### Computed band gap and Poisson's ratio for a set of crystals of three elements

For 6 crystals of three elements, the band gap and Poisson's ratio were calculated with r2SCAN+D3(BJ)-ATM, using the unnamed plane-wave code, and are listed below.

| crystal | structure | band gap (eV) | Poisson's ratio |
|---|---|---|---|
| Zr3TaC4 | Pm-3m | 0.000 | 0.199 |
| ZrTa3C4 | Pm-3m | 0.000 | 0.205 |
| ZrTaC2 | P4/mmm | 0.000 | 0.206 |
| Zn2SnO4 | spinel | 1.126 | 0.362 |
| LiAuO | I4/mmm | 1.313 | 0.354 |
| SnSiO4 | F-43m | 3.778 | 0.404 |

A mean band gap of 0.000 eV is found for the 3 crystals that contain tantalum, compared with 2.072 eV for the rest. In most cases, a higher Poisson's ratio goes with a larger band gap. Compared with LiAuO, Zn2SnO4 has a higher Poisson's ratio (0.362 against 0.354) but a band gap that is smaller (1.126 eV against 1.313 eV). This pair runs against the tendency.